Listed here are 8 elemental crystals with their Fermi velocity and volume per atom. All values were calculated with PBE+D2 in Quantum ESPRESSO 7.5.

```
crystal,structure,mean Fermi velocity (×10⁵ m/s),volume per atom (Å³)
Se,Pm-3m,16.28,21.880
Sn,fcc,14.03,29.491
Ag,P6_3/mmc,13.54,17.584
Sn,I4_1/amd,12.60,26.998
Ru,hcp,6.63,13.310
Tc,hcp,5.19,13.993
Co,fcc,3.89,10.439
Co,hcp,3.44,10.353
```

In general, a larger volume per atom goes with a higher Fermi velocity in this table, though not in every case. This does not hold for Sn (fcc) and Se. The volume per atom of Sn (fcc) is larger (29.491 Å³ against 21.880 Å³), while its Fermi velocity is lower (14.03 ×10⁵ m/s against 16.28 ×10⁵ m/s). For Fermi velocity, the extremes are Se with 16.28 ×10⁵ m/s and Co (hcp) with 3.44 ×10⁵ m/s.